This table gathers distance to the site's neighbours, substitution energy and change in volume per atom for 10 silver-doped crystals. All of them came from r2SCAN calculations run in the unnamed plane-wave code.

| crystal | crystal structure | defect | mean distance to neighbours (Å) | substitution energy (eV) | change in volume (%) |
|---|---|---|---|---|---|
| GeO2 | P4_12_12 | Ag-doped, cell of 24 atoms | 1.96 | 8.11 | 5.1 |
| WO3 | P4/ncc | Ag-doped, cell of 32 atoms | 1.99 | 14.55 | -0.9 |
| Ru2B3 | P6_3/mmc | Ag-doped, cell of 40 atoms | 2.28 | 4.45 | 1.2 |
| Zn2Cd2HgS5 | R3m | Ag-doped, cell of 40 atoms | 2.53 | 2.37 | 0.6 |
| Sr2AlGa3Au4 | C222 | Ag-doped, cell of 30 atoms | 2.65 | 1.07 | 0.2 |
| ZrTi3Si4 | Pm | Ag-doped, cell of 32 atoms | 2.71 | 3.44 | 1.0 |
| Al3CuPt | P3m1 | Ag-doped, +2% biaxial strain in the (0001) plane, cell of 45 atoms | 2.73 | 2.95 | 0.3 |
| CuAu | P4/mmm | Ag-doped, cell of 32 atoms | 2.75 | 0.25 | -0.1 |
| Mg4Pd3 | R-3 | Ag-doped, cell of 28 atoms | 2.99 | 1.02 | 1.0 |
| Cd8Au5 | I-43m | Ag-doped, cell of 26 atoms | 3.06 | 0.18 | 0.1 |

Broadly, the crystals with the larger distances to the site's neighbours were those with the lower substitution energies. A counterexample came from Ag-doped ZrTi3Si4 and Ag-doped Zn2Cd2HgS5: with 2.71 Å the distance to the site's neighbours of Ag-doped ZrTi3Si4 was larger than the 2.53 Å of Ag-doped Zn2Cd2HgS5, but its substitution energy of 3.44 eV was higher than 2.37 eV. Ag-doped Al3CuPt and Ag-doped Sr2AlGa3Au4 likewise went against the trend. With 2.73 Å, Ag-doped Al3CuPt had a larger distance to the site's neighbours than Ag-doped Sr2AlGa3Au4 with 2.65 Å, while the substitution energy of Ag-doped Al3CuPt, 2.95 eV, was higher than that of Ag-doped Sr2AlGa3Au4, 1.07 eV.

The defect energies were for neutral defects, with atoms taken from or given to the pure elements.